For 7 films with (11-20) faces we computed the electron affinity, ionisation energy and surface energy at the PBE level in Quantum ESPRESSO. The results are given in the following table.

| crystal | crystal structure | film | electron affinity (eV) | ionisation energy (eV) | surface energy (J/m²) |
|---|---|---|---|---|---|
| ZnS(11-20) | R3m | 7.7 Å | 3.64 | 6.175 | 0.38 |
| Al2InP3(11-20) | P3m1 | 4.0 Å | 3.69 | 5.854 | 0.59 |
| Tl2CO(11-20) | P3m1 | 3.8 Å | 5.09 | 5.161 | 0.44 |
| ZnSnAs2(11-20) | P3m1 | 6.3 Å | 4.99 | 5.069 | 0.46 |
| Pb5SeS4(11-20) | R-3m | 6.4 Å | 4.24 | 4.268 | 0.51 |
| CaCuP(11-20) | P6_3/mmc | 8.1 Å | 2.93 | 3.668 | 1.05 |
| RbLaO2(11-20) | R-3m | 5.6 Å | 1.40 | 2.806 | 0.83 |

Of all the crystals listed, ZnS(11-20) has the highest ionisation energy at 6.175 eV, while RbLaO2(11-20) has the lowest at 2.806 eV. There is a tendency for a higher surface energy to come with a lower ionisation energy, with some exceptions. For Al2InP3(11-20) against ZnSnAs2(11-20) it works the other way: the higher surface energy belongs to Al2InP3(11-20) (0.59 J/m² against 0.46 J/m²), but the ionisation energy of Al2InP3(11-20) is higher (5.854 eV against 5.069 eV).